We ran LDA calculations in SIESTA 5.4.2 for 9 crystals that contain nitrogen, and the table shows the resulting mean nearest-neighbour distance and density. The mean atomic mass is not a calculated result. It follows directly from the formula.

| crystal | mean nearest-neighbour distance (Å) | density (g/cm³) | mean atomic mass (u) |
|---|---|---|---|
| TiNbCN (R3m) | 2.137 | 6.9 | 41.70 |
| Ta2Nb3C2N3 (Amm2) | 2.208 | 10.9 | 70.67 |
| AlIn3N4 (P3m1) | 2.043 | 6.3 | 53.43 |
| Al3BN4 (Cm) | 1.721 | 3.4 | 18.47 |
| AlGa2N3 (P3m1) | 1.904 | 5.3 | 34.74 |
| ZrTaNbN3 (Imm2) | 2.184 | 10.4 | 67.85 |
| Sc2CN (R-3m) | 2.241 | 4.2 | 28.98 |
| Ga4AsN3 (Cm) | 2.015 | 6.0 | 49.48 |
| AlIn5PN5 (P3m1) | 2.115 | 6.2 | 58.51 |

The density spans from 3.4 g/cm³ for Al3BN4 up to 10.9 g/cm³ for Ta2Nb3C2N3. On the whole, density and mean atomic mass rise together here: a higher density usually comes with a higher mean atomic mass.

An example that goes the other way: the density of TiNbCN (6.9 g/cm³) is higher than that of AlIn5PN5 (6.2 g/cm³), and still TiNbCN has a lower mean atomic mass, 41.70 u compared with 58.51 u. Even with heavier atoms, AlIn5PN5 is less dense than TiNbCN, since its volume per atom of 15.79 Å³ is larger than the 10.10 Å³ of TiNbCN. Averaged over the 3 crystals that contain niobium, the density is 9.4 g/cm³. For the remaining crystals it is 5.2 g/cm³.